The following 17 selenium vacancies were calculated with PBEsol in GPAW 26.7.0. The table gives their gap between filled and empty levels and maximum shift of a host atom.

```
crystal	crystal structure	defect	gap between filled and empty levels (eV)	max. shift of a host atom (Å)
ZnHgTeSe	P2	Se vacancy (3-fold site), cell of 23 atoms	0.4	1.249
As2Se3	–	Se vacancy (site 1 of 2), sheet, cell of 29 atoms	1.4	0.878
Zn7Te3Se2S2	Cm	Se vacancy (site 2 of 2), cell of 27 atoms	1.2	0.822
Ta2Se5	Pbam	Se vacancy (site 1 of 3), cell of 27 atoms	0.0	0.808
Al2GaInSe6	Pm	Se vacancy (site 5 of 6), cell of 29 atoms	0.7	0.782
Cd3Te2Se	I-4m2	Se vacancy, cell of 29 atoms	1.0	0.773
Cd2SeS	P3m1	Se vacancy, cell of 35 atoms	1.3	0.721
VAlSe4	I-4	Se vacancy, cell of 29 atoms	0.4	0.690
BaGa4Se7	Pc	Se vacancy (site 4 of 7), cell of 23 atoms	0.6	0.653
PdSeS	P2_1/c	Se vacancy, cell of 23 atoms	0.0	0.569
Ge3TeSeS	Cm	Se vacancy, cell of 23 atoms	0.2	0.528
Al2Se3	Cc	Se vacancy (site 1 of 3), cell of 29 atoms	1.8	0.510
Ga4SnSe7	Pc	Se vacancy (site 6 of 7), cell of 23 atoms	0.4	0.494
CdSe	zinc blende	Se vacancy, cell of 31 atoms	1.4	0.488
GaSe	–	Se vacancy, sheet, cell of 31 atoms	1.5	0.437
ZrHfSe4	I-4m2	Se vacancy (next to 1 Hf and 2 Zr), cell of 29 atoms	0.0	0.400
GaInSe2	–	Se vacancy (next to 3 Ga), sheet, cell of 35 atoms	0.5	0.228
```

The data give no clear connection between maximum shift of a host atom and gap between filled and empty levels. For the Se vacancy in Zn7Te3Se2S2 and the Se vacancy in Ta2Se5, the maximum shift of a host atom hardly differs (0.822 Å against 0.808 Å), whereas the gap between filled and empty levels differs markedly (1.2 eV against 0.0 eV). A mean gap between filled and empty levels of 1.2 eV is found for the 3 crystals that contain cadmium. The other crystals average 0.7 eV.